## Crystals that contain oxygen: density and effective electron mass

This table gives calculated density and effective electron mass for 12 crystals that contain oxygen. All values come from MS2 calculations that we run in VASP 6.6.1.

| crystal | density (g/cm³) | electron mass (mₑ) |
|---|---|---|
| SnO2 (C222_1) | 3.70 | 0.46 |
| BaSnO3 (cubic perovskite) | 7.12 | 0.18 |
| WSnO5 (Cc) | 7.59 | 1.33 |
| MgZn2O3 (I4/mmm) | 5.85 | 0.23 |
| TaSbO5 (P2/m) | 7.43 | 0.29 |
| TiSnPb2O6 (Fm-3m) | 8.83 | 0.28 |
| KAs4ClO6 (P6/mmm) | 3.61 | 0.38 |
| SnO2 (P6_3/mmc) | 2.87 | 0.25 |
| CaSn2PbO6 (P4/mmm) | 7.30 | 0.27 |
| Cu2O (Pn-3m) | 6.20 | 0.97 |
| Mg2GeO4 (spinel) | 4.35 | 0.32 |
| YScSi2O7 (C2) | 3.74 | 1.77 |

Sorting the crystals by effective electron mass does not bring the density into any clear order. At 8.83 g/cm³, the density of TiSnPb2O6 is the highest density in the table. The lowest density belongs to SnO2 (P6_3/mmc), with 2.87 g/cm³.